The table below covers 19 crystals of space group P3m1 that contain germanium. Its columns give the density and volume per atom. None of these values was measured. They come from PBE calculations in GPAW. The mean atomic mass is listed for comparison. It is worked out from the formula alone.

<table>
<tr><th>crystal</th><th>density (g/cm³)</th><th>volume per atom (Å³)</th><th>mean atomic mass (u)</th></tr>
<tr><td>Si6GeC</td><td>2.875</td><td>18.275</td><td>31.64</td></tr>
<tr><td>Si3Ge</td><td>3.065</td><td>21.251</td><td>39.22</td></tr>
<tr><td>Zn2GeO3</td><td>5.094</td><td>13.658</td><td>41.90</td></tr>
<tr><td>Al2CdGeC</td><td>4.437</td><td>18.789</td><td>50.20</td></tr>
<tr><td>ZrSi5Ge6</td><td>3.986</td><td>23.171</td><td>55.62</td></tr>
<tr><td>Si5Ge6Sn</td><td>4.130</td><td>23.281</td><td>57.91</td></tr>
<tr><td>Si6Ge9Sn</td><td>4.213</td><td>23.179</td><td>58.81</td></tr>
<tr><td>Si2GeSn</td><td>4.118</td><td>24.950</td><td>61.88</td></tr>
<tr><td>CdGeAsN</td><td>5.663</td><td>20.085</td><td>68.49</td></tr>
<tr><td>Al2GePbC</td><td>5.955</td><td>19.287</td><td>69.16</td></tr>
<tr><td>SiGe15</td><td>4.889</td><td>23.722</td><td>69.85</td></tr>
<tr><td>Ge4SnC</td><td>5.327</td><td>21.884</td><td>70.21</td></tr>
<tr><td>Ge3TeSeS</td><td>5.271</td><td>23.972</td><td>76.09</td></tr>
<tr><td>Ge7Pb</td><td>5.700</td><td>26.059</td><td>89.45</td></tr>
<tr><td>Si2Ge3Sn7</td><td>5.043</td><td>30.323</td><td>92.09</td></tr>
<tr><td>SiGe2Pb</td><td>5.839</td><td>27.055</td><td>95.14</td></tr>
<tr><td>NbGe2Pb2C</td><td>8.019</td><td>22.936</td><td>110.76</td></tr>
<tr><td>Ge2SnPb3C2</td><td>7.984</td><td>23.648</td><td>113.70</td></tr>
<tr><td>Ge3Sn7Pb2</td><td>5.899</td><td>34.326</td><td>121.94</td></tr>
</table>

The largest volume per atom belongs to Ge3Sn7Pb2 (34.326 Å³). The smallest volume per atom belongs to Zn2GeO3 (13.658 Å³). Compare the mean atomic mass with the volume per atom. On the whole, a higher mean atomic mass comes with a larger volume per atom. The tendency does not always hold. For NbGe2Pb2C the mean atomic mass is 110.76 u, for Si2GeSn it is 61.88 u. The volume per atom of NbGe2Pb2C is 22.936 Å³, which is smaller than the 24.950 Å³ of Si2GeSn. Among the crystals that contain tin, 7 in all, the mean volume per atom is 25.942 Å³. Among the others it is 21.522 Å³.

Measured volumes are usually a bit smaller than those from PBE. So the densities here are likely slightly too low.